The following table gives the calculated minimum direct gap and effective electron mass for each of 9 crystals that contain tin. All values were obtained with optB88-vdW in SIESTA 5.4.2. All structures entered the calculations in the form obtained from an earlier relaxation with PBEsol.

| crystal | structure | minimum direct gap (eV) | electron mass (mₑ) |
|---|---|---|---|
| NaLaSn2O6 | P4/mmm | 1.98 | 0.20 |
| CaSn3Pb2O9 | P4mm | 1.78 | 0.23 |
| Sr2ZrSnO6 | I4/m | 4.01 | 0.50 |
| ZrSn2Pb3O9 | P4mm | 2.36 | 0.36 |
| BaSr2Sn3O9 | P4/mmm | 1.58 | 0.17 |
| Zr2HfSnO8 | I-42m | 3.81 | 0.81 |
| HfSn3O8 | P2 | 2.23 | 0.27 |
| HfSiSn2O8 | P2/m | 1.99 | 0.29 |
| ZrSn2PbO6 | Fm-3m | 1.86 | 0.27 |

Among these crystals, Sr2ZrSnO6 has the largest minimum direct gap and BaSr2Sn3O9 the smallest. A larger effective electron mass is generally accompanied by a larger minimum direct gap in this table.

Consider, as a counterexample, CaSn3Pb2O9 and NaLaSn2O6. The effective electron mass is 0.23 mₑ for CaSn3Pb2O9 and 0.20 mₑ for NaLaSn2O6, whereas the minimum direct gap is 1.78 eV and 1.98 eV, so the minimum direct gap of CaSn3Pb2O9 is smaller despite its larger effective electron mass. The 4 crystals that contain zirconium have a mean minimum direct gap of 3.01 eV, the others one of 1.91 eV.